## Calculated mean nearest-neighbour distance, density of states near the Fermi level and density of crystals of space group P2/m

The table below lists the mean nearest-neighbour distance, density of states near the Fermi level and density of 7 crystals of space group P2/m, calculated with PBEsol in GPAW.

```
crystal    mean nearest-neighbour distance (Å)  DOS within 0.2 eV of the Fermi level (states/eV per atom)  density (g/cm³)
TiTa2W3                                   2.74                                                       0.97             16.4
Cu2AgPt                                   2.64                                                       0.34             12.9
Cu3AuSb4                                  2.64                                                       0.41              9.1
NiAgSe2S2                                 2.32                                                       0.53              5.9
CaIn2C2                                   2.26                                                       0.27              5.5
CrFeB8                                    1.77                                                       0.20              4.5
Al5Cu                                     2.71                                                       0.38              3.6
```

The density of states near the Fermi level and the mean nearest-neighbour distance tend to rise together: a higher density of states near the Fermi level usually comes with a larger mean nearest-neighbour distance. For NiAgSe2S2 (density of states near the Fermi level 0.53 states/eV per atom, mean nearest-neighbour distance 2.32 Å) and Al5Cu (density of states near the Fermi level 0.38 states/eV per atom, mean nearest-neighbour distance 2.71 Å), the tendency fails: the higher density of states near the Fermi level belongs to NiAgSe2S2, yet its mean nearest-neighbour distance is smaller. At 2.74 Å, the mean nearest-neighbour distance of TiTa2W3 is the largest listed here. The smallest value, 1.77 Å, is that of CrFeB8.